## Calculated values of density and elastic constant C33 across crystals that contain bismuth

We compute the density and elastic constant C33 of 8 crystals that contain bismuth with PET-OMat-S+D3(BJ), using UPET, and collect the results in the table below. The mean atomic mass column reflects the composition only and is not a result of the calculations.

| crystal | structure | density (g/cm³) | C33 (GPa) | mean atomic mass (u) |
|---|---|---|---|---|
| CaMg2BiP | P3m1 | 4.40 | 78.5 | 65.73 |
| Al5BiSb4 | R3m | 4.64 | 99.9 | 83.09 |
| Bi2S2O | P4/nmm | 7.65 | 70.9 | 99.62 |
| GaInBiAs | R3m | 6.42 | 91.6 | 117.11 |
| Bi2Se2O | P4/nmm | 8.25 | 77.1 | 118.38 |
| Bi2Te2O | P4/nmm | 8.24 | 58.7 | 137.83 |
| SnBi2Sb2Te7 | P-3m1 | 7.13 | 40.2 | 139.45 |
| Bi5SbTe7Se2 | P3m1 | 7.62 | 47.9 | 147.85 |

Of all entries, Al5BiSb4 shows the highest elastic constant C33, at 99.9 GPa, while SnBi2Sb2Te7 shows the lowest elastic constant C33, at 40.2 GPa. A higher elastic constant C33 mostly goes with a lower mean atomic mass in this set. Al5BiSb4 and CaMg2BiP illustrate a departure: the elastic constant C33 is 99.9 GPa for Al5BiSb4 and 78.5 GPa for CaMg2BiP, but the mean atomic mass of Al5BiSb4 (83.09 u) is higher than that of CaMg2BiP (65.73 u).